Table of elastic constant C11, Debye temperature, shear modulus and Poisson's ratio for crystals with the spinel structure

For this exercise we computed the elastic constant C11, Debye temperature, shear modulus and Poisson's ratio of 6 crystals with the spinel structure with rigid-ion Morse, using LAMMPS 22 Jul 2025, and collected the results in the following table.

\begin{tabular}{lrrrr}
\hline
crystal & C11 (GPa) & elastic Debye temperature (K) & shear modulus (GPa) & Poisson's ratio \\
\hline
Mg2SnO4 & 173.48 & 476.2 & 49.0 & 0.3512 \\
Sc2ZnO4 & 251.82 & 606.3 & 75.8 & 0.3035 \\
MgAl2O4 & 268.09 & 746.7 & 80.0 & 0.3313 \\
Mn2SiO4 & 260.72 & 637.2 & 80.7 & 0.2732 \\
ZnAl2O4 & 292.97 & 686.1 & 87.3 & 0.3299 \\
Mg2SiO4 & 298.27 & 832.0 & 98.8 & 0.2705 \\
\hline
\end{tabular}

- The Debye temperature is highest for Mg2SiO4, at 832.0 K, and lowest for Mg2SnO4, at 476.2 K.
- There is a general tendency in the table for the elastic constant C11 to increase as the Debye temperature increases.
- Contrary to this tendency, MgAl2O4 has a higher Debye temperature than ZnAl2O4 (746.7 K against 686.1 K), while its elastic constant C11 is lower (268.09 GPa against 292.97 GPa).